# Table: band gaps of crystals that contain indium

For 8 crystals that contain indium, the band gaps were calculated with HSE06@PBE in GPAW 26.7.0. The results are given below. Geometries come from a prior relaxation with PBEsol. Unlike the other columns, the mean atomic mass follows from the formula alone.

| crystal | band gap (eV) | mean atomic mass (u) |
|---|---|---|
| AlGa2InSb4 (Pm) | 0.91 | 96 |
| KInTe2 (I4/mcm) | 1.61 | 102 |
| In7Te10 (R32) | 1.65 | 122 |
| Ga5In3N8 (Pm) | 1.90 | 50 |
| Ga4InBN6 (P3m1) | 2.01 | 41 |
| KInS2 (I-42d) | 2.90 | 55 |
| Al3Ga3InN7 (Cm) | 3.01 | 36 |
| YInB2N4 (P2/m) | 3.23 | 35 |

The band gap ranges from 0.91 eV for AlGa2InSb4 to 3.23 eV for YInB2N4. Ranked by band gap, the crystals largely fall in the reverse order in mean atomic mass, but the match is not exact. Compare In7Te10 and AlGa2InSb4: the band gap is 1.65 eV for In7Te10 and 0.91 eV for AlGa2InSb4, so In7Te10 has the larger band gap. Its mean atomic mass is nevertheless higher, at 122 u against 96 u. The 4 crystals that contain nitrogen have a mean band gap of 2.54 eV, against 1.77 eV for the others.